# The change in volume per atom and distance to the site's neighbours of point defects in crystals that contain selenium

Each of the 11 point defects in crystals that contain selenium in the table has its change in volume per atom and distance to the site's neighbours from a calculation with PBE+D3(BJ), run in Quantum ESPRESSO 7.5.

\begin{tabular}{lrrrr}
\hline
crystal & crystal structure & defect & change in volume (\%) & mean distance to neighbours (Å) \\
\hline
Sb2Se3 & R-3m & I-doped, cell of 35 atoms & 2.21 & 3.20 \\
BiSbTe2Se & R3m & 25\% Sn & -0.43 & 3.09 \\
TeSe & P3\_221 & I-doped, +1.6\% biaxial strain in the (0001) plane, cell of 24 atoms & 1.42 & 3.05 \\
In4Se3S & P3m1 & Br-doped, cell of 32 atoms & 1.58 & 2.88 \\
InSe & R3m & Sn-doped, cell of 28 atoms & 0.25 & 2.76 \\
Ga2TeSe & P-6m2 & Bi-doped, cell of 32 atoms & -0.34 & 2.74 \\
SnSeS & P6\_3mc & Sb-doped, +1.6\% biaxial strain in the (0001) plane, cell of 24 atoms & -1.29 & 2.70 \\
Se & P3\_121 & 11.1\% Sb & -0.08 & 2.67 \\
GaInTeSe & R3m & 25\% Hg, −2.4\% biaxial strain in the (0001) plane & -2.81 & 2.66 \\
Al4TeSeS2 & P3m1 & Ge-doped, cell of 32 atoms & -0.20 & 2.52 \\
Hg3SeS2 & C2 & P-doped, cell of 24 atoms & -1.93 & 2.43 \\
\hline
\end{tabular}

As a rule, though not without exceptions, a larger change in volume per atom goes with a larger distance to the site's neighbours in this table. Compare Sn-doped InSe with BiSbTe2Se with 25% Sn: a larger change in volume per atom for Sn-doped InSe (0.25 % against -0.43 %) comes with a smaller distance to the site's neighbours (2.76 Å against 3.09 Å). For the distance to the site's neighbours, the mean is 2.63 Å over the 4 crystals that contain sulfur and 2.88 Å over all others. I-doped Sb2Se3 has the largest distance to the site's neighbours in the table, 3.20 Å, and P-doped Hg3SeS2 has the smallest, at 2.43 Å.